**Calculated density and lattice parameter a for a set of crystals of space group P4/nmm**

Here we give the density and lattice parameter a for 11 crystals of space group P4/nmm. These are calculated values, obtained with rVV10 in VASP 6.6.1. Unlike the other columns, the mean atomic mass comes from the formula alone, not from the calculations.

| crystal | density (g/cm³) | a (Å) | mean atomic mass (u) |
|---|---|---|---|
| FeS | 4.45 | 3.6187 | 44.0 |
| ZnO | 4.91 | 4.0113 | 40.7 |
| GeSnO2 | 5.52 | 3.7808 | 55.8 |
| ZnSnO2 | 5.72 | 3.9245 | 54.0 |
| CuSnO2 | 5.84 | 3.8687 | 53.6 |
| ZrIn | 7.18 | 3.8952 | 103.0 |
| CdO | 7.23 | 4.2637 | 64.2 |
| Pb2SeS | 7.51 | 4.3453 | 131.4 |
| HfSiS | 7.73 | 3.5603 | 79.5 |
| Cu2Sb | 8.00 | 4.0935 | 83.0 |
| PbO | 8.89 | 4.0878 | 111.6 |

The highest density in the table, 8.89 g/cm³, is found for PbO. At the other end, FeS has the lowest density, 4.45 g/cm³. On the whole, the higher the density, the higher the mean atomic mass.

CuSnO2 goes against the trend when set beside GeSnO2. Its density is higher, 5.84 g/cm³ against 5.52 g/cm³, while its mean atomic mass is lower, 53.6 u against 55.8 u. The lower density of GeSnO2 despite its heavier atoms comes from the room they occupy. Each atom takes up 16.8 Å³, compared with 15.2 Å³ in CuSnO2. Among the crystals that contain tin, 3 in number, the mean density is 5.69 g/cm³, against 6.99 g/cm³ among the others. With almost equal density, 7.18 g/cm³ for ZrIn and 7.23 g/cm³ for CdO, the two crystals still differ clearly in mean atomic mass: 103.0 u and 64.2 u.